The table lists maximum atomic spin moment and maximum gap near the Fermi level for 9 lead-doped crystals, calculated with LDA in CP2K 2026.2. Relaxation of the structures had been done separately with r2SCAN.

| crystal | crystal structure | defect | max. spin moment of an atom (μB) | max. gap near the Fermi level (eV) |
|---|---|---|---|---|
| Al2O3 | C2/m | Pb-doped, cell of 30 atoms | 0.457 | 2.8 |
| Sc2AlInO6 | R3 | Pb-doped, cell of 40 atoms | 0.418 | 1.6 |
| Zn2AlCuS4 | I-42m | Pb-doped, cell of 40 atoms | 0.158 | 1.0 |
| MnGa2S4 | I-4 | Pb-doped, cell of 35 atoms | 4.630 | 0.6 |
| Al4As3P | P-43m | Pb-doped, cell of 32 atoms | 0.192 | 0.8 |
| ScAlGaInO6 | R3 | Pb-doped, cell of 40 atoms | 0.404 | 1.3 |
| Ga2TeS2 | I4_1md | Pb-doped, cell of 30 atoms | 0.413 | 1.0 |
| MnBi2Se4 | C2/m | Pb-doped, cell of 28 atoms | 4.571 | 0.4 |
| Sc2GaInO6 | R3 | Pb-doped, cell of 40 atoms | 0.394 | 1.5 |

In this table, maximum gap near the Fermi level and maximum atomic spin moment appear unrelated. Separating the 4 crystals that contain oxygen from the others gives mean maximum gaps near the Fermi level of 1.8 eV and 0.8 eV, respectively.